The following table gives calculated values for the density, formation energy and mean nearest-neighbour distance of 10 crystals that contain phosphorus. The calculations were carried out in UPET with PET-OMat-S. The column of mean atomic masses requires no calculation of this kind, since it is determined by the formula alone.

```
crystal             density (g/cm³)  mean atomic mass (u)  formation energy (eV/atom)  mean nearest-neighbour distance (Å)
In5As3P2 (Cm)                   5.0                 86.08                       -0.23                               2.6214
Al2AsP (Pm)                     3.0                 39.96                       -0.55                               2.4138
TaWMoP3 (R3)                   10.2                 92.28                       -0.65                               2.4806
Li4SiPCN3 (Amm2)                1.4                 14.09                       -0.40                               1.7256
Al3As2P (C222_1)                3.2                 43.63                       -0.53                               2.4231
Al5GaP6 (P31m)                  2.6                 32.54                       -0.59                               2.3820
ZrP2 (Pnma)                     5.0                 51.06                       -0.98                               2.5972
Na3AsP2H18 (P-3m1)              1.7                  9.33                        0.12                               1.6587
In4Sb2AsP (Pm)                  5.2                101.09                       -0.13                               2.6847
BaSrPt2P2 (P-3m1)               8.0                112.84                       -1.07                               2.7208
```

There is a general tendency for the mean atomic mass to be higher where the mean nearest-neighbour distance is larger. The tendency does not hold for every pair. Compare In5As3P2 and TaWMoP3: In5As3P2 has the larger mean nearest-neighbour distance (2.6214 Å against 2.4806 Å), while its mean atomic mass is lower (86.08 u against 92.28 u). Among these crystals, the mean nearest-neighbour distance is largest for BaSrPt2P2 and smallest for Na3AsP2H18, with values of 2.7208 Å and 1.6587 Å respectively.